Calculated density of states near the Fermi level and Poisson's ratio of crystals that contain germanium

Below are calculated values of the density of states near the Fermi level and Poisson's ratio for 14 crystals that contain germanium. The method is PBE, and the program is CP2K 2026.2.

| crystal | structure | DOS within 0.2 eV of the Fermi level (states/eV per atom) | Poisson's ratio |
|---|---|---|---|
| Ta2SiGe | Pmm2 | 0.4 | 0.36 |
| Cu3Ge | Cu3Au type | 0.3 | 0.36 |
| CoNi2Ge6 | I4/mmm | 0.4 | 0.35 |
| TaSi3Ge4 | P-43m | 0.4 | 0.34 |
| Ti3AlGe | Pm-3m | 1.0 | 0.33 |
| HfTiCo4Ge4 | Cmmm | 0.7 | 0.32 |
| GePb2C | R3m | 0.2 | 0.31 |
| GePb | wurtzite | 0.2 | 0.28 |
| GeSn2Pb | Pmm2 | 0.2 | 0.27 |
| Ge3Pb | P-6m2 | 0.2 | 0.27 |
| Ge3C | P6_3mc | 0.1 | 0.25 |
| Ge3C | R3m | 0.1 | 0.23 |
| Si4Ge3C | P-43m | 0.1 | 0.21 |
| WSiGe | I4mm | 0.2 | 0.18 |

If only the 4 crystals that contain carbon are counted, the mean Poisson's ratio is 0.25. The other crystals give a mean of 0.31. The Poisson's ratio and the density of states near the Fermi level tend to rise together. Where the Poisson's ratio is higher, the density of states near the Fermi level is mostly higher too. The tendency fails for Cu3Ge and HfTiCo4Ge4. Of the two, Cu3Ge has the higher Poisson's ratio, with 0.36 against 0.32. But the density of states near the Fermi level of Cu3Ge is lower: 0.3 states/eV per atom against 0.7 states/eV per atom. The same holds for Ta2SiGe and Ti3AlGe. The Poisson's ratio of Ta2SiGe is 0.36, and that of Ti3AlGe is 0.33. So Ta2SiGe has the higher Poisson's ratio. But the density of states near the Fermi level of Ta2SiGe is lower, with 0.4 states/eV per atom against 1.0 states/eV per atom.